The table lists electron affinity, band gap and surface energy for 19 films that contain antimony, calculated with PBE in GPAW 26.7.0.

```
crystal            crystal structure    film  electron affinity (eV)  band gap (eV)  surface energy (J/m²)
AlGaSbAs(11-20)                  R3m   6.4 Å                     4.7           0.19                  0.539
AlGaSbP(11-20)                   R3m   6.2 Å                     4.7           0.20                  0.583
Zr2Rh2BiSb(11-20)                R3m   9.0 Å                     3.8           0.22                  1.422
GaInSb2(11-20)                   R3m  11.4 Å                     4.1           0.48                  0.379
AlGa2Sb2As(100)                 Imm2   8.6 Å                     4.2           0.53                  0.503
Al2SbAs(11-20)                   R3m  10.6 Å                     4.4           0.56                  0.556
Al2GaSb3(010)                   Imm2  19.8 Å                     4.1           0.62                  0.569
Ga3Sb2P(100)                   I-4m2   4.2 Å                     3.9           0.66                  0.418
Ge2Sb2Te5(010)                    Cm   6.1 Å                     3.8           0.74                  0.078
Al6SbAs4P(010)                    Cm  12.3 Å                     4.3           0.89                  0.712
Li3Sb(110)                     Fm-3m  18.5 Å                     3.0           0.89                  0.533
Al2Ga2InSb5(100)                Imm2   4.5 Å                     3.8           1.17                  0.382
TlSbTe2(11-20)                  R-3m   4.5 Å                     3.5           1.19                  0.135
InAlSb2(11-20)                   R3m   4.5 Å                     3.8           1.22                  0.355
In2Sb2Te5Se(010)                  Cm   8.5 Å                     4.0           1.23                  0.102
Ga5Sb2As3(010)                    Cm   4.2 Å                     3.8           1.24                  0.387
Al3SbAsP(010)                   Imm2   4.1 Å                     3.7           1.37                  0.540
InSb(11-20)                 wurtzite   4.7 Å                     3.6           1.40                  0.277
AlGa2SbP2(11-20)                P3m1   4.1 Å                     3.4           1.84                  0.474
```

Mean electron affinity: 4.1 eV for the 10 crystals that contain aluminium, 3.7 eV for the rest. In most cases, the larger the band gap, the smaller the electron affinity. The tendency does not hold for Al6SbAs4P(010) and Zr2Rh2BiSb(11-20). Although the band gap of Al6SbAs4P(010) (0.89 eV) is larger than that of Zr2Rh2BiSb(11-20) (0.22 eV), its electron affinity (4.3 eV) is larger than that of Zr2Rh2BiSb(11-20) (3.8 eV). Ga5Sb2As3(010) and Li3Sb(110) form another exception: Ga5Sb2As3(010) has the larger band gap (1.24 eV against 0.89 eV), yet its electron affinity is larger (3.8 eV against 3.0 eV).